This table summarises the mean nearest-neighbour distance and surface energy of 13 films with (11-20) faces that contain germanium. Each value comes from a SevenNet-0 calculation run in SevenNet.

| crystal | crystal structure | film | mean nearest-neighbour distance (Å) | surface energy (J/m²) |
|---|---|---|---|---|
| GeTe(11-20) | R3m | 10.6 Å | 2.7520 | 0.3 |
| YAuGe(11-20) | P6_3mc | 8.9 Å | 2.7414 | 1.0 |
| CaGe2(11-20) | R-3m | 4.0 Å | 2.6936 | 0.6 |
| ScAuGe(11-20) | P6_3mc | 6.5 Å | 2.6624 | 0.9 |
| Hf2NiPtGe2(11-20) | R3m | 6.3 Å | 2.5367 | 1.5 |
| MnNiGe(11-20) | P6_3/mmc | 8.2 Å | 2.4448 | 1.2 |
| MnCoGe(11-20) | P6_3/mmc | 4.1 Å | 2.4197 | 1.4 |
| Co3Ge2(11-20) | P-6m2 | 3.9 Å | 2.3972 | 1.1 |
| ZnGeAsP(11-20) | R3m | 6.0 Å | 2.3792 | 0.4 |
| Si3Ge2C(11-20) | P3m1 | 5.4 Å | 2.1316 | 0.5 |
| SnGeSiC(11-20) | P3m1 | 7.4 Å | 2.0666 | 0.7 |
| Si2GeSnC2(11-20) | P3m1 | 3.5 Å | 1.9597 | 0.8 |
| Si3GeSnC3(11-20) | R3m | 6.7 Å | 1.9561 | 0.8 |

Sorting by surface energy does not bring the mean nearest-neighbour distance into any recognisable order. At 1.5 J/m², the surface energy of Hf2NiPtGe2(11-20) is the highest in the set. At the other end, GeTe(11-20) has a surface energy of 0.3 J/m².